Fermi velocity, volume per atom and minimum optical phonon frequency of crystals of two elements

Using VASP with r2SCAN, we obtained the Fermi velocity, volume per atom and minimum optical phonon frequency of 13 crystals of two elements, listed in the table below. The mean atomic mass listed here is derived from the formula rather than calculated.

| crystal | structure | mean Fermi velocity (×10⁵ m/s) | volume per atom (Å³) | min. optical phonon at Γ (cm⁻¹) | mean atomic mass (u) |
|---|---|---|---|---|---|
| YPb3 | Cu3Au type | 6.4 | 28.72 | 64.1 | 177.6 |
| LaGe2 | P6/mmm | 5.9 | 24.15 | -32.0 | 94.7 |
| YCd3 | Fm-3m | 9.0 | 22.66 | 96.0 | 106.5 |
| MgZr | R-3m | 4.5 | 22.40 | 111.7 | 57.8 |
| HfAl | P4/mmm | 5.6 | 18.54 | 236.2 | 102.7 |
| AgW | Cmmm | 6.1 | 16.55 | -56.1 | 145.9 |
| WSi2 | P4/mmm | 3.5 | 15.83 | 207.7 | 80.0 |
| NiAu3 | Cu3Au type | 4.8 | 15.82 | 83.9 | 162.4 |
| AuPd3 | Cu3Au type | 3.1 | 15.60 | 120.3 | 129.1 |
| Al2Mo | I4/mmm | 3.2 | 15.17 | 252.5 | 50.0 |
| AlPd3 | Cu3Au type | 3.7 | 14.54 | 123.1 | 86.6 |
| SmH2 | fluorite | 0.5 | 14.18 | 777.1 | 50.8 |
| Co2Ag | CdI2 type | 4.7 | 13.08 | 62.0 | 75.2 |

Crystals with a higher minimum optical phonon frequency mostly have a lower Fermi velocity. An exception appears between YCd3 (minimum optical phonon frequency 96.0 cm⁻¹, Fermi velocity 9.0 ×10⁵ m/s) and LaGe2 (minimum optical phonon frequency -32.0 cm⁻¹, Fermi velocity 5.9 ×10⁵ m/s). The minimum optical phonon frequency is higher for YCd3, but its Fermi velocity is higher. Negative entries in the phonon table stand for imaginary frequencies. Where they appear, the structure is not stable in this form.